### Crystals that contain molybdenum: density of states near the Fermi level, formation energy and density

Below you'll find 10 crystals that contain molybdenum with their density of states near the Fermi level, formation energy and density. These are calculated values. The method was PBE, run in CP2K.

| crystal | DOS within 0.2 eV of the Fermi level (states/eV per atom) | formation energy (eV/atom) | density (g/cm³) |
|---|---|---|---|
| CoMoSi4 (R-3m) | 0.42 | -0.18 | 5.165 |
| NbMoGe4 (P4/mmm) | 0.34 | -0.20 | 8.210 |
| TiMo2 (CdI2 type) | 1.07 | -0.13 | 8.323 |
| TiMo3 (R-3m) | 0.81 | -0.11 | 8.786 |
| Zr2V2WMo (C2/m) | 1.14 | -0.09 | 8.840 |
| TaMoSnC (Pmm2) | 0.51 | 0.86 | 9.117 |
| NbMo4 (R-3m) | 0.86 | 0.33 | 9.405 |
| HfNb2MoN4 (Pmm2) | 0.18 | -1.18 | 9.976 |
| RuMo (CsCl type) | 1.83 | 0.34 | 10.770 |
| PtMo (WC type) | 0.79 | -0.18 | 15.534 |

Crystals with a higher density of states near the Fermi level mostly have a higher formation energy as well. It is a tendency, not a strict rule. TiMo2 is one case that doesn't fit. Its density of states near the Fermi level of 1.07 states/eV per atom is higher than the 0.51 states/eV per atom of TaMoSnC. Its formation energy of -0.13 eV/atom is lower than the 0.86 eV/atom of TaMoSnC. TaMoSnC comes out with the highest formation energy, 0.86 eV/atom. At the other end is HfNb2MoN4, with -1.18 eV/atom.